### Crystals that contain silicon: heat capacity at 300 K, mean nearest-neighbour distance, estimated Vickers hardness and minimum optical phonon frequency

This table covers heat capacity at 300 K, mean nearest-neighbour distance, estimated Vickers hardness and minimum optical phonon frequency for 7 crystals that contain silicon. The numbers come from calculations. They were run in VASP with r2SCAN.

| crystal | structure | isobaric heat capacity at 300 K (J/(K·mol of atoms)) | mean nearest-neighbour distance (Å) | estimated Vickers hardness (GPa) | min. optical phonon at Γ (cm⁻¹) |
|---|---|---|---|---|---|
| SiC | wurtzite | 13 | 1.8825 | 30.60 | 272 |
| SiC | P6_3mc | 13 | 1.8836 | 30.86 | 200 |
| Si7C | Amm2 | 19 | 2.1431 | 11.46 | 106 |
| Si7Ge | Amm2 | 20 | 2.3586 | 10.27 | 92 |
| Si3Ge | Fmm2 | 21 | 2.3620 | 7.59 | 136 |
| SiGe | Pmma | 21 | 2.3871 | 9.51 | 108 |
| Si3Sn | Fmm2 | 21 | 2.4181 | 6.10 | 108 |

Compare the estimated Vickers hardness with the heat capacity at 300 K. Crystals with a higher estimated Vickers hardness mostly have a lower heat capacity at 300 K. This is a tendency, not a rule. SiC (P6_3mc) has the highest estimated Vickers hardness in the table, at 30.86 GPa. Si3Sn has the lowest, at 6.10 GPa.